Crystals that contain antimony, with calculated band gaps

The band gaps listed here for 12 crystals that contain antimony are calculated values. We obtained them with HSE06 in PySCF 2.15.1. Before these calculations, all structures had been relaxed with r2SCAN. The mean atomic mass in the table is not a result of the calculations. It follows directly from the formula.

\begin{tabular}{lrrr}
\hline
crystal & structure & mean atomic mass (u) & band gap (eV) \\
\hline
Al4SbAs2P & I-4 & 51.3 & 1.733 \\
Al2SbAs & P-4m2 & 62.7 & 1.425 \\
Al2InSbAs2 & Imm2 & 73.4 & 1.081 \\
AlInSbP & P3m1 & 73.6 & 0.592 \\
AlSb & wurtzite & 74.4 & 1.543 \\
Ga2SbAs & P-4m2 & 84.0 & 0.457 \\
NbFeSb & half-Heusler & 90.2 & 1.222 \\
AlIn3Sb2As2 & C2 & 95.6 & 0.586 \\
InAlSb2 & P3m1 & 96.3 & 0.939 \\
GeSb2Te2Se2 & I-4m2 & 104.2 & 0.000 \\
GaInSb2 & P-4m2 & 107.0 & 0.151 \\
BaSb & P-6m2 & 129.5 & 0.572 \\
\hline
\end{tabular}

Of the crystals listed, Al4SbAs2P has the largest band gap (1.733 eV) and GeSb2Te2Se2 the smallest (0.000 eV). The mean atomic mass and the band gap mostly move in opposite directions: a higher mean atomic mass usually comes with a smaller band gap.

NbFeSb and AlInSbP go against this tendency. NbFeSb has the higher mean atomic mass of the two (90.2 u against 73.6 u), yet its band gap (1.222 eV) is larger than that of AlInSbP (0.592 eV). If you separate the 7 crystals that contain aluminium from the others, their mean band gap is 1.128 eV, against 0.480 eV for the remainder.